## Data for crystals that contain selenium: band gaps

The table below lists the band gaps of 6 crystals that contain selenium, as I calculated them with LDA in FLEUR. For the structures I relied on a prior relaxation with PBE+D3(BJ). Unlike the other columns, the mean atomic mass comes from the formula, not from the calculations.

\begin{tabular}{lrr}
\hline
crystal & band gap (eV) & mean atomic mass (u) \\
\hline
InSbTeSe2 (R3m) & 0.210 & 104.42 \\
Bi4TeSe3S2 (Cm) & 0.164 & 126.46 \\
In2SeS (P-1) & 0.573 & 85.17 \\
IrSe2 (CdI2 type) & 0.000 & 116.72 \\
Re2Te2SeS (P3m1) & 0.000 & 123.11 \\
GeSeS (P2/m) & 0.000 & 61.22 \\
\hline
\end{tabular}

In these data the band gap shows no clear dependence on the mean atomic mass.

Calculations of this kind do not show whether all of these crystals can be made, and some of them exist only on paper.